**On the maximum zone-centre phonon frequency without LO shift and lattice parameter a of crystals of space group Fd-3m that contain sulfur**

Each of the 9 crystals of space group Fd-3m that contain sulfur in the table has been treated with PBEsol in VASP, and the maximum zone-centre phonon frequency without LO shift and lattice parameter a given there are the results of these calculations.

| crystal | max. phonon at Γ, no LO shift (cm⁻¹) | a (Å) |
|---|---|---|
| PbS2 | 269.6 | 10.72 |
| SnS2 | 315.1 | 10.35 |
| ZrS2 | 327.9 | 10.29 |
| HfS2 | 330.1 | 10.19 |
| CsAlS2 | 509.5 | 10.11 |
| Al3S4 | 396.8 | 10.00 |
| Pt3S4 | 436.3 | 9.94 |
| TiS2 | 381.2 | 9.61 |
| Co3S4 | 440.4 | 9.15 |

The highest maximum zone-centre phonon frequency without LO shift in the table, 509.5 cm⁻¹, belongs to CsAlS2, whereas PbS2 has the lowest, 269.6 cm⁻¹. A higher maximum zone-centre phonon frequency without LO shift generally goes along with a smaller lattice parameter a in this table. The tendency is not without exceptions. Thus CsAlS2 has a higher maximum zone-centre phonon frequency without LO shift than TiS2 (509.5 cm⁻¹ against 381.2 cm⁻¹), yet its lattice parameter a is larger: 10.11 Å compared with 9.61 Å. Down the group, the maximum zone-centre phonon frequency without LO shift changes direction along the way: TiS2 381.2 cm⁻¹, ZrS2 327.9 cm⁻¹, HfS2 330.1 cm⁻¹.